## Change in volume per atom and distance to the site's neighbours of scandium-doped crystals that contain titanium

Change in volume per atom and distance to the site's neighbours of 17 scandium-doped crystals that contain titanium, from PET-MAD-S 1.6 calculations in UPET 0.3.1.

| crystal | crystal structure | defect | change in volume (%) | mean distance to neighbours (Å) |
|---|---|---|---|---|
| Ti | hcp | Sc-doped, cell of 36 atoms | 1.0 | 2.9633 |
| Ti3Al | P6_3/mmc | Sc-doped, cell of 24 atoms | 1.4 | 2.9246 |
| TiTaAl6 | Cmmm | Sc-doped, cell of 32 atoms | 1.4 | 2.8639 |
| ZrTiSi2Ge2 | P2 | Sc-doped, cell of 24 atoms | 0.2 | 2.8373 |
| Ti4Si3Ge | Fmmm | Sc-doped, cell of 32 atoms | 1.1 | 2.8360 |
| TiSi | Cmmm | Sc-doped, cell of 32 atoms | 1.1 | 2.8250 |
| TiBe12 | I4/mmm | Sc-doped, cell of 52 atoms | 1.3 | 2.7182 |
| TiRu | CsCl type | Sc-doped, cell of 32 atoms | 0.8 | 2.7179 |
| TiSi2 | Cmcm | Sc-doped, cell of 30 atoms | 1.7 | 2.7149 |
| TiTaSi4 | Amm2 | Sc-doped, cell of 30 atoms | 1.7 | 2.6935 |
| Sr2TiNbO6 | I4/m | Sc-doped, cell of 30 atoms | -2.0 | 2.6927 |
| TiTa3C3 | R3m | Sc-doped, cell of 28 atoms | 0.7 | 2.2908 |
| TiTaC | Imma | Sc-doped, cell of 24 atoms | 1.3 | 2.2608 |
| Ti8C5 | R-3m | Sc-doped, cell of 26 atoms | 1.4 | 2.2453 |
| Zr3TiN2 | Amm2 | Sc-doped, cell of 24 atoms | -0.4 | 2.2408 |
| Ba2TiSnO6 | Fm-3m | Sc-doped, cell of 40 atoms | 1.8 | 2.0807 |
| Sr2ZrTiO6 | I4/m | Sc-doped, cell of 40 atoms | 1.5 | 2.0753 |

The largest change in volume per atom belongs to Sc-doped Ba2TiSnO6 at 1.8 %, the smallest change in volume per atom to Sc-doped Sr2TiNbO6 at -2.0 %. In this table, distance to the site's neighbours does not follow change in volume per atom in any clear way.